Table of maximum atomic spin moment and density of states near the Fermi level for crystals that contain molybdenum

We calculated the maximum atomic spin moment and density of states near the Fermi level of 7 crystals that contain molybdenum with WC, using FLEUR MaX-R8.1, and collected the results in the table below. We took structures that had already been relaxed with PBE. We list the mean atomic mass for reference. It is taken from the formula rather than computed.

```
crystal      structure  max. spin moment of an atom (μB)  DOS within 0.2 eV of the Fermi level (states/eV per atom)  mean atomic mass (u)
TiCo2Mo        Heusler                               1.4                                                       0.81                 65.42
TiFe2Mo         P4/mmm                               1.2                                                       0.87                 63.88
VMoSe4            Cmmm                               0.4                                                       0.88                 77.13
TiMoN2            P3m1                               0.0                                                       0.56                 42.96
Ti2Co5NiMo2     P4/mmm                               1.3                                                       1.05                 64.10
PtMoSe4           Cmmm                               0.5                                                       0.83                101.15
FeMoB2          I4_1md                               1.7                                                       0.47                 43.35
```

In this table there is no clear relation between the density of states near the Fermi level and the maximum atomic spin moment.